### Crystals that contain fluorine and their net spin moment per atom and formation energy

This table holds calculated values for 8 crystals that contain fluorine. It gives their net spin moment per atom and formation energy. PBE+U in VASP 6.6.1 was used. The calculations do not give the mean atomic mass. The formula does.

| crystal | structure | net moment per atom (μB) | mean atomic mass (u) | formation energy (eV/atom) |
|---|---|---|---|---|
| Rb4Ni3HgF12 | R-3m | 0.30 | 47.3 | -2.540 |
| Li2VOF3 | P4_1 | 0.29 | 19.7 | -3.008 |
| Li2ZnCrF7 | Ima2 | 0.27 | 24.0 | -2.965 |
| CsRb2NiF5 | P4/mbm | 0.22 | 50.8 | -2.615 |
| CrCuAg6F12 | R-3 | 0.05 | 49.5 | -1.723 |
| MnTlFeF6 | C2/c | 0.00 | 47.7 | -2.656 |
| Rb3MgMn2F9 | P6_3/mmc | 0.00 | 37.4 | -3.185 |
| K3CoF6 | I4/mmm | 0.00 | 29.0 | -2.753 |

The mean atomic mass varies without a clear pattern as the net spin moment per atom changes.